For 8 crystals that contain aluminium, the formation energy, band gap and effective hole mass listed here come from calculations with TPSS, carried out in VASP 6.6.1.

| crystal | structure | formation energy (eV/atom) | band gap (eV) | hole mass (mₑ) |
|---|---|---|---|---|
| LiAlO2 | I4_1/amd | -2.798 | 6.1 | 1.4 |
| AlGaIn2O6 | P-6m2 | -2.067 | 1.8 | 1.8 |
| Mg2AlAgSe4 | I-42m | -0.973 | 1.9 | 1.6 |
| Al4SbAs3 | P-43m | -0.371 | 0.8 | 0.2 |
| Al3As2P | P3m1 | -0.536 | 1.5 | 0.3 |
| Al2InAsP2 | P3m1 | -0.426 | 1.5 | 0.3 |
| AlGa2SbAs2 | I-4m2 | -0.292 | 0.4 | 0.1 |
| AlAs | zinc blende | -0.492 | 1.5 | 0.2 |

There is a general trend linking the two properties. Crystals whose effective hole mass is larger mostly have a formation energy that is lower. The trend does not always hold. AlGaIn2O6 has a larger effective hole mass than LiAlO2 (1.8 mₑ against 1.4 mₑ), yet its formation energy is higher: -2.067 eV/atom compared with -2.798 eV/atom.

The 5 crystals in the table that contain arsenic have a mean effective hole mass of 0.2 mₑ, compared with 1.6 mₑ for the rest. AlGa2SbAs2 has the smallest effective hole mass in the table (0.1 mₑ), and AlGaIn2O6 the largest (1.8 mₑ).